Density of states near the Fermi level and Fermi velocity across crystals that contain aluminium

The table lists density of states near the Fermi level and Fermi velocity for 8 crystals that contain aluminium, calculated with r2SCAN in VASP. The crystal structures were relaxed beforehand with PBE. Mean atomic masses follow from the chemical formulas and are not results of the calculations.

| crystal | structure | mean atomic mass (u) | DOS within 0.2 eV of the Fermi level (states/eV per atom) | mean Fermi velocity (×10⁵ m/s) |
|---|---|---|---|---|
| TiAl | P-3m1 | 37.4 | 0.7 | 3.98 |
| Al2CoCu | P4/mmm | 44.1 | 0.3 | 7.64 |
| AlCoCu | half-Heusler | 49.8 | 1.2 | 2.73 |
| Al2NiRh | P3m1 | 53.9 | 0.6 | 3.93 |
| Al2CuRh | P4mm | 55.1 | 0.4 | 4.97 |
| AlNiAg | R3m | 64.5 | 0.5 | 5.39 |
| AlNiCuPt | F-43m | 86.1 | 0.5 | 6.64 |
| AlNiAu | I-4m2 | 94.2 | 0.5 | 6.63 |

Crystals with a higher Fermi velocity mostly have a lower density of states near the Fermi level. An exception: the Fermi velocity of AlNiCuPt is higher than that of Al2CuRh (6.64 ×10⁵ m/s against 4.97 ×10⁵ m/s), whereas its density of states near the Fermi level is higher (0.5 states/eV per atom against 0.4 states/eV per atom). The Fermi velocity ranges from 2.73 ×10⁵ m/s for AlCoCu to 7.64 ×10⁵ m/s for Al2CoCu.